This section reports the band gap and effective electron mass of 15 crystals that contain oxygen. The values were computed at the SCAN level using VASP. The crystal structures had been relaxed with r2SCAN before these calculations.

```
crystal                 band gap (eV)  electron mass (mₑ)
K2TaSbO6 (P4/mmm)               1.185               0.247
Ba2Sn3PbO9 (P4/mmm)             1.661               0.230
ZrSi4Sn3S2O14 (Pm)              1.788               0.407
LuInO3 (R-3c)                   1.861               0.295
HfGa2MoO8 (Cm)                  1.893               2.160
MgAl2SnO6 (R32)                 2.221               0.355
Ba4ZrTiSn2O12 (I4/mmm)          2.699               0.317
LaAl2BiO6 (I-42m)               2.814               0.299
SnSiO4 (Pmma)                   2.966               0.541
ZrHfTi2O8 (P422)                3.388               3.269
ZrHfO4 (Pc)                     4.420               1.988
SiGeO4 (P321)                   4.546               0.565
HfSiGeO6 (P2)                   4.958               0.608
Mg2SiH2O5 (Imm2)                4.961               0.470
HfO2 (C2/m)                     5.427               2.372
```

The band gap ranges from 1.185 eV for K2TaSbO6 to 5.427 eV for HfO2. A larger effective electron mass usually goes together with a larger band gap in this table. HfGa2MoO8 and Mg2SiH2O5 run against this tendency. HfGa2MoO8 has the larger effective electron mass (2.160 mₑ against 0.470 mₑ), yet its band gap is smaller (1.893 eV against 4.961 eV). ZrSi4Sn3S2O14 and LaAl2BiO6 likewise do not follow the tendency. With 0.407 mₑ, ZrSi4Sn3S2O14 has a larger effective electron mass than LaAl2BiO6, which reaches 0.299 mₑ. The band gap of ZrSi4Sn3S2O14 is nonetheless smaller, at 1.788 eV against 2.814 eV. The 5 crystals that contain hafnium have a mean band gap of 4.017 eV. For the others, the mean is 2.670 eV.